### Results for crystals of the WC type: Fermi velocity and net spin moment per atom

In this table you will find 7 crystals of the WC type. I computed their Fermi velocity and net spin moment per atom with LDA, running VASP. I should add that the structures themselves were relaxed earlier with PBEsol, not with the method used for these values.

\begin{tabular}{lrr}
\hline
crystal & mean Fermi velocity (×10⁵ m/s) & net moment per atom (μB) \\
\hline
FeNi & 2.85 & 1.451 \\
TiAu & 2.10 & 0.173 \\
CoPd & 3.26 & 1.065 \\
CoRh & 2.99 & 1.044 \\
CoAg & 2.65 & 0.778 \\
CoCu & 2.82 & 0.747 \\
CoPt & 3.60 & 1.067 \\
\hline
\end{tabular}

As a rough rule, the higher the Fermi velocity, the larger the net spin moment per atom, with some exceptions. I would point to CoPd and FeNi as a case that goes against this. Although CoPd has the higher Fermi velocity (3.26 ×10⁵ m/s, compared with 2.85 ×10⁵ m/s), its net spin moment per atom (1.065 μB) is smaller than that of FeNi (1.451 μB). The Fermi velocity ranges from 2.10 ×10⁵ m/s for TiAu up to 3.60 ×10⁵ m/s for CoPt.